Computed change in volume per atom and maximum gap near the Fermi level of selected point defects in crystals that contain aluminium

This table gives change in volume per atom and maximum gap near the Fermi level for 15 point defects in crystals that contain aluminium. None of these values are measured. They come from PBEsol calculations carried out in Quantum ESPRESSO.

```
crystal      crystal structure                                                               defect  change in volume (%)  max. gap near the Fermi level (eV)
Al2Ga2InN5                 R3m                                                              6.67% O                   1.0                                0.48
InAlN2                    P3m1                                           Ga-doped, cell of 36 atoms                  -1.9                                0.62
SrAlSnH                   P3m1                                            P-doped, cell of 36 atoms                  -1.7                                0.62
Al2CdS4                 spinel                                                             12.5% As                   2.4                                0.97
AlGaAsP                    R3m                                           Cd-doped, cell of 28 atoms                   1.2                                1.03
AlGa2P3                   Imm2                                                              16.7% S                   0.3                                1.45
MgAl2C2                  P-3m1                                                              16.7% P                   9.0                                1.57
ScAl3N4                     Pm                                                             6.25% Si                   5.0                                1.61
Al3BN4                   P-42m  Si-doped, +2.4% biaxial strain in the (001) plane, cell of 32 atoms                   1.4                                2.33
GaAlN2                    P3m1                                                               25% Zn                   1.4                                2.49
Rb2Al2As2O7               Imm2                                                              7.14% N                   1.1                                2.61
Al5GaN6                   P3m1                                                               20% Si                  -0.1                                2.70
YAlO3                      R32                                                              16.7% N                   2.1                                2.79
GaAl3N4                  Pm-3m                                           Mg-doped, cell of 32 atoms                   0.2                                3.22
Al3InO6                     R3                                           Zn-doped, cell of 40 atoms                   1.6                                3.54
```

We see no clear trend connecting the maximum gap near the Fermi level to the change in volume per atom here. The change in volume per atom ranges from -1.9 % for Ga-doped InAlN2 to 9.0 % for MgAl2C2 with 16.7% P.